### Exercise on crystals that contain phosphorus: density and mean nearest-neighbour distance

For this exercise we calculated the density and mean nearest-neighbour distance of 9 crystals that contain phosphorus with r2SCAN, using VASP 6.6.1, and collected the results in the table. The mean atomic mass is included for comparison. It is taken from the formula and does not depend on the calculations.

\begin{tabular}{lrrr}
\hline
crystal & mean atomic mass (u) & density (g/cm³) & mean nearest-neighbour distance (Å) \\
\hline
Sn3P2 (Pn-3m) & 84 & 4.92 & 2.841 \\
AlIn3Sb2P2 (Amm2) & 85 & 4.89 & 2.572 \\
AlIn2SbP2 (P3m1) & 73 & 4.55 & 2.554 \\
Al8Sb4As3P (C2) & 60 & 3.88 & 2.495 \\
Ca2AsP5 (Cm) & 39 & 3.09 & 2.394 \\
Ru4SbP (P4mm) & 93 & 10.10 & 2.368 \\
AlSiP (P3m1) & 29 & 2.33 & 2.335 \\
FeP (Pnma) & 43 & 6.36 & 2.223 \\
Sc2AsPO8 (I-4m2) & 27 & 4.04 & 1.705 \\
\hline
\end{tabular}

The mean nearest-neighbour distance is largest for Sn3P2, at 2.841 Å, and smallest for Sc2AsPO8, at 1.705 Å. Compare the mean nearest-neighbour distance with the mean atomic mass: where one is larger, the other is usually higher too. The tendency does not hold for AlIn2SbP2 and Ru4SbP. The mean nearest-neighbour distance of AlIn2SbP2 is larger, 2.554 Å against 2.368 Å, but its mean atomic mass, 73 u, is lower than that of Ru4SbP, 93 u. Ca2AsP5 (2.394 Å) and Ru4SbP (2.368 Å) are close in mean nearest-neighbour distance, yet they stand well apart in mean atomic mass, at 39 u and 93 u.